Calculated volume per atom and band gap of crystals of space group P-3m1

The table lists the volume per atom and band gap of 11 crystals of space group P-3m1, calculated with LDA in SIESTA. The values of mean atomic mass derive from the composition, not from the calculations.

| crystal | volume per atom (Å³) | mean atomic mass (u) | band gap (eV) |
|---|---|---|---|
| SrMg2As2 | 24.10 | 57 | 1.32 |
| CaZn2N2 | 11.71 | 40 | 1.10 |
| Si3H | 17.39 | 21 | 0.77 |
| Al2GaInS6 | 19.47 | 43 | 0.74 |
| CaZn2P2 | 17.97 | 47 | 0.72 |
| CaZn2As2 | 19.73 | 64 | 0.55 |
| AuPd | 15.45 | 152 | 0.00 |
| TaSn2S6 | 20.15 | 68 | 0.00 |
| ReMoS4 | 16.52 | 68 | 0.00 |
| Zn2Ga2S5 | 16.72 | 48 | 0.00 |
| ReW2O9 | 13.35 | 58 | 0.00 |

As a rule, though not without exception, the crystals with a larger band gap show a lower mean atomic mass. The tendency does not hold for SrMg2As2 and Al2GaInS6. Although SrMg2As2 has a larger band gap (1.32 eV, against 0.74 eV for Al2GaInS6), its mean atomic mass of 57 u is higher than the 43 u of Al2GaInS6.

Along CaZn2N2 1.10 eV, CaZn2P2 0.72 eV, CaZn2As2 0.55 eV, the band gap declines consistently as the varying element descends its group. For the 4 crystals that contain sulfur, the band gap averages 0.18 eV. The remaining crystals average 0.64 eV.